### Calculated ionisation energy and minimum direct gap of films that contain hafnium

Calculations with HSEsol in VASP provide the ionisation energy and minimum direct gap of the 6 films that contain hafnium shown in the table below. Relaxation of the crystal structures was carried out in advance with PBEsol.

| crystal | crystal structure | film | ionisation energy (eV) | minimum direct gap (eV) |
|---|---|---|---|---|
| HfTiO4(010) | P2_12_12 | 7.6 Å | 7.61 | 4.19 |
| HfGeO4(001) | P2/c | 4.9 Å | 6.95 | 4.28 |
| MgHfTiO5(001) | C2/m | 10.1 Å | 6.80 | 3.56 |
| HfTiSe4(010) | Pc | 19.4 Å | 6.17 | 1.11 |
| RbHfAgTe3(010) | P2_1/m | 4.2 Å | 5.76 | 2.23 |
| HfO2(010) | P2_12_12 | 7.7 Å | 4.75 | 3.22 |

At the extremes of the table are HfGeO4(001), whose minimum direct gap of 4.28 eV is the largest minimum direct gap listed, and HfTiSe4(010), whose minimum direct gap of 1.11 eV is the smallest minimum direct gap. As a rule, though with some exceptions, the crystals with a higher ionisation energy are also those with a larger minimum direct gap. HfTiSe4(010) departs from this tendency. Its ionisation energy is higher than that of HfO2(010) (6.17 eV against 4.75 eV), yet its minimum direct gap is smaller (1.11 eV against 3.22 eV).